The formation energy, mean nearest-neighbour distance and density shown below were not measured but calculated, with SevenNet-0 in SevenNet, for 9 crystals that contain tantalum. The mean atomic mass is listed only for comparison, since it can be found from the formula without any calculation.

| crystal | mean atomic mass (u) | formation energy (eV/atom) | mean nearest-neighbour distance (Å) | density (g/cm³) |
|---|---|---|---|---|
| TaWMo2N2 (P2_1/m) | 97 | -0.50 | 2.16 | 13.07 |
| La3Y3Ta2O14 (Pm) | 58 | -3.44 | 2.12 | 6.67 |
| TaSbS5 (I4mm) | 66 | -0.15 | 2.35 | 3.13 |
| Ta2CuRh (I4/mmm) | 132 | -0.11 | 2.80 | 14.08 |
| TiTaCo6 (P4/mmm) | 73 | -0.27 | 2.54 | 10.22 |
| K2Li8TaNbO10 (P1) | 26 | -2.26 | 2.02 | 3.76 |
| TaNO (C2/m) | 70 | -1.95 | 1.96 | 8.48 |
| TaMoCN (R3m) | 76 | -0.51 | 2.17 | 11.56 |
| SrLi2TaNbO7 (I4mm) | 41 | -2.74 | 2.05 | 5.48 |

Of all the crystals listed, Ta2CuRh has the largest mean nearest-neighbour distance (2.80 Å) and TaNO the smallest (1.96 Å). There is a clear trend between the formation energy and the mean nearest-neighbour distance. On the whole, the crystals with a higher formation energy also show a larger mean nearest-neighbour distance. We should not expect the rule to hold for every pair. For TaNO and La3Y3Ta2O14, the formation energy values are -1.95 eV/atom and -3.44 eV/atom, so TaNO has the higher one, but the mean nearest-neighbour distance values are 1.96 Å and 2.12 Å, and the mean nearest-neighbour distance of TaNO is smaller.